**Table of mean nearest-neighbour distance and density for crystals that contain oxygen**

This entry collects mean nearest-neighbour distance and density of 9 crystals that contain oxygen, each obtained with SevenNet-l3i5+D3(BJ) in SevenNet 0.13.0.

| crystal | structure | mean nearest-neighbour distance (Å) | density (g/cm³) |
|---|---|---|---|
| H2O | C222_1 | 1.0770 | 1.180 |
| H6C8O | P2_1 | 1.1810 | 1.336 |
| Al2O3 | C2/m | 1.7933 | 3.580 |
| YScO3 | P3m1 | 2.1711 | 4.882 |
| ZnSn2O3 | Cmm2 | 2.0935 | 5.640 |
| Ba7CaZr8O24 | Pm-3m | 2.2811 | 5.840 |
| SiGeSn2O8 | Pm | 1.9084 | 6.157 |
| Sr2HfSnO6 | P4/mbm | 2.1763 | 6.944 |
| AgSbO2 | P4mm | 2.1499 | 7.681 |

The densities span 1.180 g/cm³ (H2O) to 7.681 g/cm³ (AgSbO2). A larger mean nearest-neighbour distance generally goes with a higher density across these crystals.

Compare YScO3 with SiGeSn2O8: the mean nearest-neighbour distance is 2.1711 Å against 1.9084 Å, while the density is 4.882 g/cm³ against 6.157 g/cm³, so the density of YScO3 is lower despite its larger mean nearest-neighbour distance. Ba7CaZr8O24 is also an exception: its mean nearest-neighbour distance of 2.2811 Å is larger than the 2.1499 Å of AgSbO2, yet its density of 5.840 g/cm³ is lower than that of AgSbO2 (7.681 g/cm³).